The table below lists the Fermi velocities of 6 crystals that contain selenium, as calculated with vdW-DF-C09 in SIESTA 5.4.2. The geometries were not optimised in this step, having previously been relaxed with PBE. The column of mean atomic mass is obtained from the formula of each crystal rather than from the calculations.

```
crystal            mean Fermi velocity (×10⁵ m/s)  mean atomic mass (u)
NaGaTeSe (P4/mmm)                            2.87                  74.8
ZnCdSe2 (R-3m)                               4.00                  83.9
GaCuTeSe (P4/mmm)                            7.08                  85.0
GaInSe2 (P4/mmm)                             7.69                  85.6
GaAgTeSe (P4/mmm)                            7.88                  96.0
GaHgTeSe (P4/mmm)                            7.95                 119.2
```

The Fermi velocity ranges from 2.87 ×10⁵ m/s for NaGaTeSe to 7.95 ×10⁵ m/s for GaHgTeSe. Sorting the table by mean atomic mass or by Fermi velocity yields the same sequence of crystals. Although the mean atomic mass of ZnCdSe2 (83.9 u) is close to that of GaCuTeSe (85.0 u), their Fermi velocity differs markedly: 4.00 ×10⁵ m/s against 7.08 ×10⁵ m/s.